### Calculated densities of states near the Fermi level of crystals that contain gallium

For 7 crystals that contain gallium, the densities of states near the Fermi level were calculated with r2SCAN+D3(BJ) using GPAW 26.7.0 and are given below. All structures had been relaxed with PBEsol prior to these calculations. Mean atomic masses follow from the composition and are not outputs of the calculations.

```
crystal     structure  DOS within 0.2 eV of the Fermi level (states/eV per atom)  mean atomic mass (u)
Ga2InSb2As       P3m1                                                       0.05                  95.5
LaGa2          P6/mmm                                                       0.45                  92.8
GaInAsN          P3m1                                                       0.26                  68.4
AlGaAuP3         P3m1                                                       0.30                  64.4
Ga2InAsN2        P3m1                                                       0.10                  59.5
Li2GaPTe       P4/mmm                                                       0.23                  48.4
Al2Ga            C2/m                                                       0.36                  41.2
```

The density of states near the Fermi level spans from 0.05 states/eV per atom for Ga2InSb2As to 0.45 states/eV per atom for LaGa2. The data give no clear link between the density of states near the Fermi level and the mean atomic mass. Crystals that contain indium, 3 in number, average 0.14 states/eV per atom in density of states near the Fermi level, while the rest average 0.34 states/eV per atom.

Calculations of this kind do not establish whether all of these crystals can be synthesised, and some exist only on paper.